Sheets that contain indium: energy above the bulk and layer spacing

The table below contains 11 sheets that contain indium. For each of them it gives the energy above the bulk and layer spacing, which were calculated with MACE-MPA-0+D3(BJ) using MACE.

```
crystal          form  energy above the bulk (J/m²)  layer spacing (Å)
InSe         4 layers                           0.5             4.6570
GaIn2Se2S    2 layers                           0.3             8.3453
In2SeS       4 layers                           0.3             8.4669
In4Se3S      2 layers                           0.3             8.6089
In6Te2Se3S   2 layers                           0.3             8.7036
AlInS3       2 layers                           0.3             8.7318
InTe         2 layers                           0.3             8.8842
InBiSe3      3 layers                           0.4             9.4047
InSb3Te3Se3  2 layers                           0.4             9.6018
InSbTe2S     2 layers                           0.5             9.7104
MgIn2Se4     2 layers                           0.3            13.3411
```

The layer spacing does not follow the energy above the bulk in any clear way here.